### Crystals that contain barium, calculated band gaps

The table below lists the band gaps of 16 crystals that contain barium, calculated at the vdW-DF-cx level with VASP. Relaxed structures from PBEsol served as the starting point for these calculations. The mean atomic mass column comes from the formula alone and involves no calculation.

| crystal | band gap (eV) | mean atomic mass (u) |
|---|---|---|
| Ba2Zr2Te3Se3 (Amm2) | 0.00 | 107.68 |
| BaPd2As2 (I4/mmm) | 0.00 | 100.00 |
| Ba5P4 (Pnma) | 0.91 | 90.06 |
| Ba2CdTeS6 (I4/m) | 0.00 | 70.70 |
| BaNiS2 (P4/nmm) | 0.00 | 65.04 |
| Ba2HfTiO6 (P4/mmm) | 2.31 | 59.70 |
| BaSrFeBiO6 (F-43m) | 0.00 | 58.58 |
| BaZrO3 (I4/mcm) | 3.28 | 55.31 |
| BaSrRu2O6 (Fm-3m) | 0.00 | 52.31 |
| BaGeO3 (P2_12_12_1) | 3.77 | 51.59 |
| Ba4SiGe3O12 (P1) | 3.80 | 49.36 |
| BaCaRuO4 (I4mm) | 0.00 | 48.92 |
| Ba2SiGeO6 (P2_1) | 4.09 | 47.14 |
| BaSrZrTiO6 (Pmm2) | 2.33 | 46.00 |
| Ba4Si3GeO12 (P1) | 4.29 | 44.91 |
| BaSiO3 (P2_12_12_1) | 4.86 | 42.68 |

Splitting the table, the 4 crystals that contain silicon give a mean band gap of 4.26 eV and the others 1.05 eV. On the whole, crystals with a larger band gap have a lower mean atomic mass. This does not hold for every pair. Ba2HfTiO6 has the larger band gap (2.31 eV against 0.00 eV for BaCaRuO4), yet its mean atomic mass is higher: 59.70 u against 48.92 u.